# Calculated work function and density of states near the Fermi level of films that contain titanium

For 8 films that contain titanium, the table gives the work function and density of states near the Fermi level as we calculate them with PBE, using SIESTA. All structures have already been relaxed with PBEsol, and we use them as they are.

| crystal | crystal structure | film | work function (eV) | DOS within 0.2 eV of the Fermi level (states/eV per atom) |
|---|---|---|---|---|
| ZrHfTiN3(010) | Imm2 | 6.7 Å | 2.182 | 0.3 |
| Ti2ZnSi(110) | Pmmm | 6.7 Å | 3.920 | 1.2 |
| HfTiCN(11-20) | R3m | 6.3 Å | 3.010 | 0.4 |
| ZrTi3N4(010) | C2/m | 6.1 Å | 2.783 | 0.5 |
| Ti2Sn(11-20) | P6_3/mmc | 9.4 Å | 3.978 | 0.9 |
| TiAl2(100) | Cmmm | 3.9 Å | 3.793 | 0.8 |
| Ti2Al3Co(110) | P4mm | 8.2 Å | 3.848 | 0.9 |
| TiMoN2(11-20) | P-6m2 | 5.7 Å | 3.584 | 0.7 |

The density of states near the Fermi level tends to rise with the work function: where the work function is larger, the density of states near the Fermi level is mostly higher too. HfTiCN(11-20) and ZrTi3N4(010) go against this tendency: HfTiCN(11-20) has the larger work function (3.010 eV against 2.783 eV), yet its density of states near the Fermi level is lower, 0.4 states/eV per atom against 0.5 states/eV per atom. The density of states near the Fermi level ranges from 0.3 states/eV per atom for ZrHfTiN3(010) to 1.2 states/eV per atom for Ti2ZnSi(110). We split the table into the 4 crystals that contain nitrogen and the others. The mean density of states near the Fermi level is 0.5 states/eV per atom for the first group and 0.9 states/eV per atom for the second.